### Calculated effective hole mass, effective electron mass and band gap for crystals of two elements

This page lists the effective hole mass, effective electron mass and band gap of 6 crystals of two elements. I calculated all values with WC in FLEUR. Before these calculations, the structures had been relaxed with HSE06.

| crystal | structure | hole mass (mₑ) | electron mass (mₑ) | band gap (eV) |
|---|---|---|---|---|
| AlN | rock salt | 0.59 | 0.396 | 4.7 |
| AlN | wurtzite | 0.71 | 0.301 | 4.2 |
| MgSe | zinc blende | 0.49 | 0.183 | 2.5 |
| BeTe | zinc blende | 0.28 | 0.347 | 1.9 |
| Be2C | antifluorite | 0.30 | 0.297 | 1.1 |
| Mg2C | antifluorite | 0.35 | 0.258 | 0.7 |

Band gap ranges from 0.7 eV for Mg2C up to 4.7 eV for AlN (rock salt). I see a general tendency for a larger band gap to go with a larger effective hole mass. One exception is BeTe: its band gap is larger than that of Mg2C (1.9 eV against 0.7 eV), yet its effective hole mass is smaller (0.28 mₑ against 0.35 mₑ).